Change in volume per atom and distance to the site's neighbours for a set of point defects in crystals that contain antimony

Below are calculated values of the change in volume per atom and distance to the site's neighbours for 13 point defects in crystals that contain antimony. The method is SevenNet-0, and the program is SevenNet.

```
crystal     crystal structure                                                              defect  change in volume (%)  mean distance to neighbours (Å)
GaInSbP                  P3m1                                          Pb-doped, cell of 36 atoms                  0.65                           2.8846
AlSb                   Cmc2_1                 6.25% Te, +0.5% biaxial strain in the (11-20) plane                  0.20                           2.7674
Al5In3Sb8                  Pm                                          As-doped, cell of 32 atoms                 -1.65                           2.5716
Li3Sb                P6_3/mmc                                          Pb-doped, cell of 24 atoms                  2.57                           3.0833
InAlSb2                   R3m  Cd-doped, −1% biaxial strain in the (0001) plane, cell of 28 atoms                 -0.25                           2.8063
In5SbAs4                  R3m                                                            6.67% Fe                 -3.12                           2.3284
AlIn3B2Sb6               C222                                          Si-doped, cell of 24 atoms                 -1.86                           2.0516
AlGaInSb3                  Cm                                          Si-doped, cell of 24 atoms                 -2.09                           2.6708
NiSb3                    Im-3                                                            12.5% Fe                 -0.54                           2.5317
In5BiSb4                 Imm2                                                            12.5% Se                 -0.65                           2.8314
Al3Sb2P                  Imm2                                                            6.67% Si                 -0.42                           2.5110
Al4SbAsP2                 R3m                                           S-doped, cell of 32 atoms                  0.03                           2.4443
YbMg2BiSb                P3m1                                                               25% K                  3.40                           3.4313
```

As a tendency, the distance to the site's neighbours is larger in crystals whose change in volume per atom is larger. This does not hold for every pair. S-doped Al4SbAsP2 does not fit the pattern when set beside Si-doped AlGaInSb3. Its change in volume per atom is larger (0.03 % against -2.09 %). Its distance to the site's neighbours is smaller (2.4443 Å against 2.6708 Å).

The change in volume per atom ranges from -3.12 % for In5SbAs4 with 6.67% Fe to 3.40 % for YbMg2BiSb with 25% K. The 7 crystals that contain indium have a mean change in volume per atom of -1.28 %. For the others, the mean is 0.87 %.